The minimum direct gaps reported here for 8 crystals of two elements are calculated values. They were obtained with Quantum ESPRESSO 7.5, using PBE+D2. The structures used here were obtained from a previous relaxation with PBE. The column for the mean atomic mass contains no calculated results, since this quantity is determined by the formula.

```
crystal  structure  minimum direct gap (eV)  mean atomic mass (u)
In2O3         R-3c                    1.040                 55.53
SiGe            Pm                    0.381                 50.36
GaN      NiAs type                    1.331                 41.87
GeO2        P6_222                    3.098                 34.88
TiO2        P6_222                    3.429                 26.62
SiC           P3m1                    2.924                 20.05
Si3N4         P31c                    4.725                 20.04
SiO2        rutile                    5.081                 20.03
```

Where the mean atomic mass is higher, the minimum direct gap is mostly smaller. This trend is not followed by In2O3 and SiGe. For In2O3, the mean atomic mass is 55.53 u and the minimum direct gap is 1.040 eV, while for SiGe they are 50.36 u and 0.381 eV. Thus the mean atomic mass of In2O3 is higher, but its minimum direct gap is larger. Although the mean atomic masses of SiC and SiO2 are almost equal, at 20.05 u and 20.03 u, their minimum direct gaps are clearly different, at 2.924 eV and 5.081 eV.